Crystals of space group R3 compared by densities of states near the Fermi level

For 18 crystals of space group R3, we calculated the densities of states near the Fermi level with PBE, using CP2K 2026.2. The results are collected in the table that follows. The atomic positions and cell shapes come from an earlier relaxation with PBEsol, a different method from the one used for the values themselves. The mean atomic mass in the table is not a result of the calculations. It follows directly from the chemical formula.

```
crystal,mean atomic mass (u),DOS within 0.2 eV of the Fermi level (states/eV per atom)
CrNiBi2O6,62,0.800
CrCo3Si4,43,0.765
MnCr3Si4,40,0.716
TiCr3Si4,40,0.691
Cr3FeSi4,41,0.667
Al4CoPt3,94,0.597
VAl2BiO6,41,0.512
Al4Pt3Ir,111,0.458
NbVMn2O6,35,0.453
Co3PtSi4,61,0.436
Al2RuBiO6,46,0.420
Co3NiSi3Ge,49,0.399
Ni3PtGe4,83,0.399
Ni3PtSi4,60,0.389
Ni4Si3Ge,49,0.354
Mn2FeAuO6,46,0.310
Li2Sb2Te3O3,69,0.100
Si7Ge,34,0.096
```

No crystal here exceeds CrNiBi2O6 in density of states near the Fermi level, which reaches 0.800 states/eV per atom, and none falls below Si7Ge, at 0.096 states/eV per atom. The density of states near the Fermi level does not appear to follow the mean atomic mass in any clear way for this set of crystals. On average, the density of states near the Fermi level is 0.728 states/eV per atom for the 5 crystals that contain chromium and 0.379 states/eV per atom for the remaining ones.